**Computed formation energy, mean nearest-neighbour distance and density of crystals of space group Pmn2_1**

The following formation energy, mean nearest-neighbour distance and density of 9 crystals of space group Pmn2_1 were calculated with UPET 0.3.1 at the PET-OMat-S+D3(BJ) level.

| crystal | formation energy (eV/atom) | mean nearest-neighbour distance (Å) | density (g/cm³) |
|---|---|---|---|
| Sn2SeS3 | -0.4997 | 2.6046 | 4.851 |
| BiSbS2I2 | -0.5908 | 2.7740 | 6.120 |
| MgCdTe2 | -0.5785 | 2.7883 | 4.806 |
| Cu2ZnSnS4 | -0.5205 | 2.3000 | 4.671 |
| CsRbPb2I6 | -1.3119 | 3.3061 | 5.337 |
| Ga2AsP | -0.3424 | 2.3805 | 4.737 |
| In2PBr | -0.3555 | 2.6726 | 4.888 |
| GaInP2 | -0.2819 | 2.3991 | 4.506 |
| SrCaH4 | -0.6367 | 2.3326 | 2.838 |

The density of BiSbS2I2, 6.120 g/cm³, is the highest density listed, while that of SrCaH4, 2.838 g/cm³, is the lowest density. A higher density generally goes with a larger mean nearest-neighbour distance across these crystals. Compare In2PBr with MgCdTe2: the density is 4.888 g/cm³ against 4.806 g/cm³, while the mean nearest-neighbour distance is 2.6726 Å against 2.7883 Å, so the mean nearest-neighbour distance of In2PBr is smaller despite its higher density.